**Band gap and effective hole mass of crystals that contain phosphorus**

For 7 crystals that contain phosphorus, we calculated band gap and effective hole mass with rev-vdW-DF2 in CP2K. The results are in the table. All crystal structures had been relaxed with PBE+D3(BJ) before these calculations. The mean atomic mass is not a calculated result. It follows from the formula.

| crystal | mean atomic mass (u) | band gap (eV) | hole mass (mₑ) |
|---|---|---|---|
| AlB7P8 (P-6m2) | 21.90 | 0.643 | 0.5 |
| In2PI (R3m) | 96.88 | 0.882 | 0.5 |
| Zn2PI (R3m) | 72.16 | 0.795 | 0.2 |
| AsPO4 (Pnma) | 28.32 | 4.588 | 3.0 |
| Lu2PBrCl2 (P2/m) | 88.62 | 1.720 | 2.2 |
| Pd3P2S8 (P-3m1) | 49.05 | 1.353 | 1.2 |
| Al2PBrCl2 (P2/m) | 39.29 | 1.925 | 1.2 |

Across the table, the band gap ranges from 0.643 eV for AlB7P8 to 4.588 eV for AsPO4. Crystals with a larger effective hole mass mostly have a larger band gap as well. Not all crystals follow this. AlB7P8 has a larger effective hole mass than Zn2PI, 0.5 mₑ against 0.2 mₑ. Its band gap, 0.643 eV, is still smaller than the 0.795 eV of Zn2PI.